Below are maximum zone-centre phonon frequency without LO shift, bulk modulus and volume per atom for 9 crystals of space group P2_1/m. These are calculated values, obtained with SevenNet-0 in SevenNet. Not all of these crystals are known to be makeable. The calculations do not settle this, and some exist only on paper.

```
crystal,"max. phonon at Γ, no LO shift (cm⁻¹)",bulk modulus (GPa),volume per atom (Å³)
Zr2TiN3,517.3,269,11.5
TaWMo2N2,591.7,264,12.4
NbVC,605.4,177,12.9
CoNi2PtSi4,391.6,171,12.8
NiPt3Si4,365.6,161,14.6
WMoO6,969.4,156,14.5
Pt2SiGe,342.5,119,16.3
Pd2SiGe,296.8,118,15.8
BaSrI2F2,321.0,17,35.5
```

- Of all crystals listed, WMoO6 has the highest maximum zone-centre phonon frequency without LO shift (969.4 cm⁻¹) and Pd2SiGe the lowest (296.8 cm⁻¹).
- Crystals with a higher bulk modulus mostly have a higher maximum zone-centre phonon frequency without LO shift as well.
- Compare Zr2TiN3 with WMoO6. The bulk modulus is 269 GPa for Zr2TiN3 and 156 GPa for WMoO6. The maximum zone-centre phonon frequency without LO shift is 517.3 cm⁻¹ for Zr2TiN3 and 969.4 cm⁻¹ for WMoO6, so Zr2TiN3 has the lower maximum zone-centre phonon frequency without LO shift despite its higher bulk modulus.
- The 4 crystals that contain silicon have a mean maximum zone-centre phonon frequency without LO shift of 349.1 cm⁻¹. The others have a mean of 601.0 cm⁻¹.